The change in volume per atom, distance to the site's neighbours and maximum gap near the Fermi level of point defects in crystals that contain oxygen

Below are calculated values for 7 point defects in crystals that contain oxygen. The table gives the change in volume per atom, distance to the site's neighbours and maximum gap near the Fermi level, computed with PBEsol in VASP 6.6.1.

```
crystal,crystal structure,defect,change in volume (%),mean distance to neighbours (Å),max. gap near the Fermi level (eV)
Mg2TiO4,spinel,12.5% Cl,8.6,2.42,2.9
LiNb3O8,Cmcm,"Pb-doped, cell of 48 atoms",-0.9,2.31,2.4
SiO2,P3_221,5.56% F,5.2,2.09,3.3
Si2GeSnO8,Pm,"Sb-doped, cell of 48 atoms",0.9,2.04,1.7
MgSnO3,R32,12.5% Ga,-1.2,2.04,2.4
RbTaO3,C2/m,4.17% N,0.5,2.02,2.3
Mg3ZnO4,Cm,"16.7% Al, −1.5% biaxial strain in the (11-20) plane",-0.2,1.83,1.5
```

As a tendency, the distance to the site's neighbours is larger in crystals whose maximum gap near the Fermi level is larger. SiO2 with 5.56% F and Mg2TiO4 with 12.5% Cl break the tendency. With 3.3 eV, SiO2 with 5.56% F has a larger maximum gap near the Fermi level than Mg2TiO4 with 12.5% Cl, which has 2.9 eV. Yet the distance to the site's neighbours of SiO2 with 5.56% F, 2.09 Å, is smaller than that of Mg2TiO4 with 12.5% Cl, 2.42 Å.